Films that contain gallium: minimum direct gap, ionisation energy and electron affinity

The table lists the minimum direct gap, ionisation energy and electron affinity of 8 films that contain gallium, calculated with HSE06 in the unnamed plane-wave code. Structural relaxation was carried out beforehand with PBE.

| crystal | crystal structure | film | minimum direct gap (eV) | ionisation energy (eV) | electron affinity (eV) |
|---|---|---|---|---|---|
| GaIn3N4(010) | Cm | 8.7 Å | 1.4 | 5.9 | 4.539 |
| Al2Ga3AsP4(11-20) | R3m | 7.9 Å | 2.3 | 5.9 | 3.957 |
| GaIn4P5(11-20) | R3m | 8.3 Å | 2.0 | 5.7 | 3.710 |
| Al3GaInAs5(11-20) | R3m | 6.2 Å | 1.0 | 5.6 | 4.683 |
| Ga5As4P(11-20) | R3m | 8.1 Å | 2.0 | 5.5 | 3.721 |
| GaIn4As5(010) | Imm2 | 10.8 Å | 1.2 | 5.2 | 4.067 |
| GaSb(110) | zinc blende | 8.8 Å | 1.5 | 4.9 | 3.821 |
| Sc3GaN4(100) | I4/mmm | 9.0 Å | 2.1 | 4.4 | 2.328 |

Of the crystals in the table, Al2Ga3AsP4(11-20) has the largest minimum direct gap (2.3 eV) and Al3GaInAs5(11-20) the smallest minimum direct gap (1.0 eV). In general, the minimum direct gap is smaller where the electron affinity is larger. An exception is Al2Ga3AsP4(11-20): its electron affinity is larger than that of GaIn4P5(11-20) (3.957 eV against 3.710 eV), yet its minimum direct gap is larger (2.3 eV against 2.0 eV). Grouping the table by whether the crystals contain phosphorus gives a mean minimum direct gap of 2.1 eV for those 3 crystals and 1.4 eV for the others.